The following table gathers 8 crystals that contain oxygen, together with their effective hole mass and minimum direct gap as calculated at the revPBE level in SIESTA. The crystal structures used here had been relaxed beforehand with PBEsol. Only the mean atomic mass stands apart here, as it is obtained from the formula and not from the calculations.

| crystal | hole mass (mₑ) | minimum direct gap (eV) | mean atomic mass (u) |
|---|---|---|---|
| Li2TaNbO6 (R3) | 1.98 | 3.502 | 38.37 |
| Y2SiGeO7 (Cm) | 3.07 | 4.745 | 35.50 |
| BaZrAl2O6 (I-42m) | 1.00 | 3.055 | 37.85 |
| Sr3HfSnO7 (I4mm) | 1.39 | 3.435 | 56.00 |
| Sc2AgAuO4 (P-6m2) | 0.60 | 2.170 | 57.34 |
| Si2As2O (Cmc2_1) | 0.62 | 1.343 | 44.40 |
| ZrTiPb2O6 (Amm2) | 0.57 | 2.263 | 64.95 |
| ZrHfSnPb3O9 (Pm) | 0.80 | 2.966 | 76.93 |

There is a general tendency in the table for the effective hole mass to increase as the minimum direct gap increases. Not every pair follows the trend. Compare ZrTiPb2O6 and Si2As2O: the minimum direct gap is 2.263 eV for ZrTiPb2O6 and 1.343 eV for Si2As2O, while the effective hole mass is 0.57 mₑ and 0.62 mₑ, so here the effective hole mass is smaller for the crystal whose minimum direct gap is larger. The effective hole mass ranges from 0.57 mₑ for ZrTiPb2O6 up to 3.07 mₑ for Y2SiGeO7.